Calculated maximum atomic spin moment and volume per atom for crystals of space group Fmmm

The numbers below are calculated, not measured: maximum atomic spin moment and volume per atom for 14 crystals of space group Fmmm, obtained with PBE in the unnamed code.

\begin{tabular}{lrr}
\hline
crystal & max. spin moment of an atom (μB) & volume per atom (Å³) \\
\hline
Cd3FeO4 & 2.11 & 15.11 \\
CoNi3Au2Sn2 & 0.73 & 14.90 \\
Fe2PdPt5 & 3.16 & 14.87 \\
Co3NiAu2Sn2 & 0.57 & 14.76 \\
FePd2Pt & 3.21 & 14.74 \\
FeNi8Pt7 & 3.08 & 13.21 \\
CdFe3O4 & 3.00 & 12.47 \\
Mn7FeNi8 & 3.46 & 12.34 \\
Fe5Co2 & 2.65 & 11.50 \\
Fe3Ni2 & 2.57 & 11.42 \\
MnFe4Co6Ni5 & 2.72 & 11.23 \\
Mn & 1.39 & 11.21 \\
Co & 1.50 & 11.04 \\
FeCo7Ni8 & 2.76 & 10.96 \\
\hline
\end{tabular}

Maximum atomic spin moment and volume per atom don't seem to be connected in any obvious way here. If you take the 10 entries that contain iron, their maximum atomic spin moment averages 2.87 μB. For the others the average is 1.05 μB.

Keep in mind that calculations like these do not tell you whether all of these crystals can be made. Some of them exist only on paper.